Calculated values of net spin moments per atom for 7 crystals that contain chromium are collected in the table. The calculations used LDA in CP2K. All structures come from an earlier relaxation with PBEsol, a different method. The mean atomic mass is not a result of the calculations but follows directly from the formula.

```
crystal            mean atomic mass (u)  net moment per atom (μB)
CrAs (Pnma)                        63.5                       1.2
NaCrO2 (R-3m)                      26.7                       0.8
CrCuS2 (R3m)                       44.9                       0.8
Ti3Cr2N5 (C2/m)                    31.8                       0.4
Ti2CrN3 (P-3m1)                    31.6                       0.3
Cr2FeO4 (Imma)                     32.0                       0.0
CrCo2Si (Heusler)                  49.5                       0.0
```

Comparing the mean atomic mass with the net spin moment per atom row by row gives no clear pattern.